Calculated net spin moment per atom and formation energy for 7 crystals that contain vanadium are tabulated here. Method: PBE+U, program: VASP 6.6.1.

```
crystal	net moment per atom (μB)	formation energy (eV/atom)
VCo4GeO8 (P1)	0.929	-1.72
Cs4V2O5 (C2/c)	0.000	-1.96
Ba4VMo2O12 (C2/m)	0.053	-2.79
Sr3VGaO7 (I4mm)	0.000	-2.83
Rb2VOF5 (Cmcm)	0.000	-2.99
Rb3V2O2F7 (C2/c)	0.143	-3.01
Li6Ti2VF18 (P-3m1)	0.037	-3.40
```

Across these entries the net spin moment per atom and the formation energy vary without a clear pattern between them.